Crystals of space group P-3m1: calculated density and volume per atom

Calculations with PBE in SIESTA give the density and volume per atom listed below for 17 crystals of space group P-3m1. The mean atomic mass is given by the formula of each crystal and does not come from the calculations.

| crystal | density (g/cm³) | volume per atom (Å³) | mean atomic mass (u) |
|---|---|---|---|
| NaLiFe4O6 | 4.727 | 10.2 | 29.11 |
| Al3Co2Ni | 5.990 | 11.9 | 42.92 |
| CrMoC2 | 7.493 | 9.5 | 42.99 |
| Ba2SrNb3O9 | 6.286 | 13.8 | 52.33 |
| Nb4Al2CN | 6.471 | 14.5 | 56.45 |
| Al3NiRu2 | 7.210 | 13.1 | 56.96 |
| Si2Sn | 3.782 | 25.6 | 58.29 |
| Sb2O3 | 6.511 | 14.9 | 58.30 |
| Mg3Sb2 | 3.891 | 27.0 | 63.29 |
| LaMg2Ge2 | 4.318 | 25.6 | 66.56 |
| La2S3 | 4.611 | 26.9 | 74.80 |
| Hf2TaC2N | 13.416 | 11.9 | 95.99 |
| CdGe2Te3 | 6.239 | 28.4 | 106.74 |
| Cu2Pt | 13.303 | 13.4 | 107.39 |
| Mg2CdBi2 | 6.427 | 29.9 | 115.80 |
| ZnPtSn2 | 9.484 | 21.8 | 124.47 |
| MnTl2CoI6 | 5.802 | 36.8 | 128.40 |

The table shows a tendency for the mean atomic mass to be higher in crystals whose volume per atom is larger. One exception concerns Si2Sn and Cu2Pt. The volume per atom is larger for Si2Sn (25.6 Å³) than for Cu2Pt (13.4 Å³), while the mean atomic mass of Si2Sn, at 58.29 u, is lower than that of Cu2Pt, at 107.39 u. The tendency is also not followed by Nb4Al2CN relative to Hf2TaC2N. At 14.5 Å³, the volume per atom of Nb4Al2CN is larger than that of Hf2TaC2N (11.9 Å³), whereas the mean atomic mass of Nb4Al2CN, at 56.45 u, is lower than that of Hf2TaC2N, at 95.99 u. The volume per atom is largest for MnTl2CoI6, at 36.8 Å³, and smallest for CrMoC2, at 9.5 Å³. Averaged over the 3 crystals that contain magnesium, the volume per atom is 27.5 Å³. For the remaining crystals the mean is 18.1 Å³.